In this section we turn to 7 films that contain carbon, whose ionisation energy, electron affinity and band gap were calculated with PBE using CP2K and are set out in the table below. All structures had first been relaxed with PBEsol, and the present calculations were carried out on these relaxed structures.

```
crystal         crystal structure    film  ionisation energy (eV)  electron affinity (eV)  band gap (eV)
BaCSNCl(010)               P2_1/m   9.1 Å                   5.706                   1.711          3.994
ZrSiC2(10-10)              P6_3mc  14.2 Å                   3.193                   2.946          0.247
Ge3C(11-20)                  P3m1   3.6 Å                   4.629                   4.228          0.401
CaC2(010)                    C2/c   4.1 Å                   5.899                   2.490          3.409
SiGe5C2(11-20)               P3m1   3.6 Å                   4.571                   4.146          0.425
Si2PbC3(11-20)               P3m1   9.9 Å                   4.237                   3.763          0.473
Ag2CO3(001)                P2_1/m  14.8 Å                   6.230                   5.374          0.856
```

The ionisation energies range from 3.193 eV for ZrSiC2(10-10) up to 6.230 eV for Ag2CO3(001). The band gap broadly follows the ionisation energy, so that crystals whose ionisation energy is higher tend to have a band gap that is larger too. Compare Ge3C(11-20) and Si2PbC3(11-20). Although the ionisation energy of Ge3C(11-20) is higher (4.629 eV against 4.237 eV), its band gap (0.401 eV) is smaller than the 0.473 eV of Si2PbC3(11-20). Among the 3 crystals that contain silicon, the ionisation energy is 4.000 eV on average, while the remaining crystals give a mean of 5.616 eV.